Below are 7 crystals that contain aluminium. The columns give their effective hole mass and volume per atom. These values come from r2SCAN calculations in VASP.

| crystal | hole mass (mₑ) | volume per atom (Å³) |
|---|---|---|
| AlGa2As3 (Cmc2_1) | 0.204 | 22.79 |
| AlGaSbAs (R3m) | 0.147 | 25.84 |
| Al5GaIn2As8 (Imm2) | 0.211 | 24.16 |
| AlInO3 (P6_3/mmc) | 1.484 | 10.89 |
| Al5B2As5P2 (R3m) | 0.319 | 19.61 |
| Sc3AlIn2N6 (C2/m) | 0.691 | 11.35 |
| Al2Ga5As4P3 (R3m) | 0.214 | 21.70 |

Of all crystals here, AlGaSbAs has the largest volume per atom. Its value is 25.84 Å³. The smallest volume per atom is that of AlInO3, at 10.89 Å³. The effective hole mass mostly falls as the volume per atom grows. A few crystals may break this pattern.

An exception: Al5GaIn2As8 has a volume per atom of 24.16 Å³, above the 22.79 Å³ of AlGa2As3. Its effective hole mass, 0.211 mₑ, is larger than the 0.204 mₑ of AlGa2As3. Among the crystals here, 4 contain gallium. For these, the volume per atom averages 23.62 Å³. For all others it averages 13.95 Å³.